## Formation energy, lattice parameter a and lattice parameter b of crystals of space group Fmm2 that contain antimony

For 9 crystals of space group Fmm2 that contain antimony, the formation energy, lattice parameter a and lattice parameter b were calculated with SevenNet-l3i5. The calculations were done in SevenNet. The table shows the results. The calculations did not produce the mean atomic mass. It was worked out from the formula.

```
crystal         formation energy (eV/atom)  mean atomic mass (u)  a (Å)    b (Å)
Ga3InSb2P2                           -0.22                 78.68   8.36   8.4623
GaIn3Sb2P2                           -0.19                 89.96   8.67   8.7677
Li2Ag2Sn2Sb3As                       -0.19                 90.72   9.30   9.3307
Li2Au2Sn2Sb3As                       -0.22                108.54   9.41   9.8288
Ni8BiSbAs6                           -0.24                 78.11   7.43  10.1969
Li2Hg2Sn2Sb3As                       -0.13                109.27   9.14  10.5885
Li2In2Sn2Sb3As                       -0.14                 92.11   8.87  11.1379
Au12Pb3Sb                            -0.02                194.19   9.36  11.1910
Au12Sn3Sb                            -0.03                177.60  10.73  11.9934
```

The lattice parameter a and the mean atomic mass seem to rise together. There may be exceptions to this. One exception can be seen when Li2Ag2Sn2Sb3As is compared with Li2Hg2Sn2Sb3As. Li2Ag2Sn2Sb3As has the larger lattice parameter a, 9.30 Å against 9.14 Å. But its mean atomic mass is lower, 90.72 u against 109.27 u. Among these crystals, the lattice parameter a is largest for Au12Sn3Sb, with 10.73 Å. It is smallest for Ni8BiSbAs6, with 7.43 Å.